Here are 9 crystals that contain sodium, and for each one we've got the density, formation energy, band gap and mean nearest-neighbour distance, computed with r2SCAN using VASP.

```
crystal                     density (g/cm³)  formation energy (eV/atom)  band gap (eV)  mean nearest-neighbour distance (Å)
NaLaHf2O6 (I-42m)                       7.8                       -3.61           4.55                                2.159
NaLaTi2O6 (P4/mmm)                      5.0                       -3.38           2.41                                2.084
NaZr2AlO6 (Pmm2)                        4.1                       -3.11           2.90                                1.989
K3NaTe2O8 (P-3m1)                       3.6                       -1.56           3.27                                2.035
NaHgCl3 (cubic perovskite)              3.8                       -1.08           0.00                                2.845
Na2Se3 (Cmc2_1)                         3.8                       -0.78           0.83                                2.661
Na6BiAs (P4/mmm)                        3.5                       -0.49           0.43                                3.147
NaSrHg2 (Heusler)                       7.5                       -0.41           0.00                                3.326
Na3Au (Fm-3m)                           4.6                       -0.18           0.00                                3.137
```

Take the 4 crystals that contain oxygen: mean band gap 3.28 eV. The others: mean band gap 0.25 eV. Formation energy and band gap mostly pull in opposite directions in this table. K3NaTe2O8 and NaLaTi2O6 don't follow the trend. The formation energy of K3NaTe2O8 is -1.56 eV/atom, that of NaLaTi2O6 -3.38 eV/atom, yet K3NaTe2O8 has the larger band gap: 3.27 eV against 2.41 eV.